The electron affinity, minimum direct gap and ionisation energy of films that contain selenium, as calculated

For 11 films that contain selenium, I calculated the electron affinity, minimum direct gap and ionisation energy with AM05 in SIESTA, and the results are in the table below. All structures had been relaxed beforehand with PBE.

```json
[
  {"crystal": "Mg5TeSe3S(100)", "crystal structure": "Imm2", "film": "6.4 Å", "electron affinity (eV)": 3.0, "minimum direct gap (eV)": 2.10, "ionisation energy (eV)": 5.1},
  {"crystal": "MgCdSe2(11-20)", "crystal structure": "P3m1", "film": "4.3 Å", "electron affinity (eV)": 3.3, "minimum direct gap (eV)": 2.86, "ionisation energy (eV)": 6.2},
  {"crystal": "GaAgSe2(110)", "crystal structure": "I-42d", "film": "4.3 Å", "electron affinity (eV)": 3.7, "minimum direct gap (eV)": 2.43, "ionisation energy (eV)": 6.0},
  {"crystal": "Cd4SeS3(11-20)", "crystal structure": "P3m1", "film": "6.4 Å", "electron affinity (eV)": 3.9, "minimum direct gap (eV)": 2.12, "ionisation energy (eV)": 6.0},
  {"crystal": "CdHg4Se5(100)", "crystal structure": "I-4m2", "film": "8.9 Å", "electron affinity (eV)": 4.6, "minimum direct gap (eV)": 0.91, "ionisation energy (eV)": 5.5},
  {"crystal": "Mg4CdSe5(11-20)", "crystal structure": "R3m", "film": "8.5 Å", "electron affinity (eV)": 3.5, "minimum direct gap (eV)": 2.42, "ionisation energy (eV)": 5.9},
  {"crystal": "ZnSe(110)", "crystal structure": "zinc blende", "film": "6.1 Å", "electron affinity (eV)": 3.6, "minimum direct gap (eV)": 2.20, "ionisation energy (eV)": 5.8},
  {"crystal": "Zn4HgTeSe4(100)", "crystal structure": "Imm2", "film": "6.3 Å", "electron affinity (eV)": 3.9, "minimum direct gap (eV)": 1.51, "ionisation energy (eV)": 5.4},
  {"crystal": "Pb5SeS4(100)", "crystal structure": "Immm", "film": "4.3 Å", "electron affinity (eV)": 3.0, "minimum direct gap (eV)": 1.87, "ionisation energy (eV)": 4.7},
  {"crystal": "InCuSe2(110)", "crystal structure": "I-42d", "film": "4.2 Å", "electron affinity (eV)": 3.9, "minimum direct gap (eV)": 1.36, "ionisation energy (eV)": 5.2},
  {"crystal": "Li3LaSeC(11-20)", "crystal structure": "P3m1", "film": "6.1 Å", "electron affinity (eV)": 1.8, "minimum direct gap (eV)": 1.04, "ionisation energy (eV)": 2.9}
]
```

MgCdSe2(11-20) has the largest minimum direct gap in the table, at 2.86 eV, and CdHg4Se5(100) the smallest, at 0.91 eV. Broadly speaking, a crystal with a higher ionisation energy also has a larger minimum direct gap, but the pattern is not strict.

Against this, CdHg4Se5(100) has a higher ionisation energy than Pb5SeS4(100) (5.5 eV against 4.7 eV), while its minimum direct gap is smaller: 0.91 eV against 1.87 eV. Likewise, Zn4HgTeSe4(100) has a higher ionisation energy than Mg5TeSe3S(100), 5.4 eV against 5.1 eV, but a smaller minimum direct gap, 1.51 eV against 2.10 eV.